## Computed values for films that contain lead: electron affinity, minimum direct gap and ionisation energy

For 9 films that contain lead, the electron affinity, minimum direct gap and ionisation energy were calculated with HSE06@PBE, using GPAW 26.7.0, and are collected in the table below. The geometry of each crystal was taken from a previous relaxation with PBEsol.

```
crystal            crystal structure                    film  electron affinity (eV)  minimum direct gap (eV)  ionisation energy (eV)
PbF2(111)                   fluorite                  10.2 Å                     2.1                      5.7                    7.62
MgPbO2(100)                   P4/nmm                   8.0 Å                     2.9                      2.8                    5.67
CaPbTe2(11-20)                     –  9 Å, Te at the surface                     3.0                      2.2                    4.94
PbS(001)                   rock salt                  17.7 Å                     3.3                      1.3                    4.58
Pb3TeSeS(11-20)                 P3m1                   8.7 Å                     3.5                      1.7                    5.09
WPbO4(001)                    I4_1/a                  11.9 Å                     3.6                      4.3                    7.87
SnPbTeSe(11-20)                  R3m                   8.8 Å                     3.6                      1.2                    4.80
Sn2PbTe2Se(11-20)               P3m1                   8.8 Å                     3.7                      1.1                    4.72
PbSe(110)                  rock salt                  17.5 Å                     3.8                      1.1                    4.96
```

Crystals with a larger electron affinity tend to have a smaller minimum direct gap, though not without exception. An exception can be seen in WPbO4(001) and PbS(001). With an electron affinity of 3.6 eV against 3.3 eV, WPbO4(001) has the larger electron affinity, and still its minimum direct gap is larger: 4.3 eV against 1.3 eV for PbS(001). Averaged over the 4 crystals that contain selenium, the minimum direct gap comes to 1.3 eV, compared with 3.3 eV for the rest.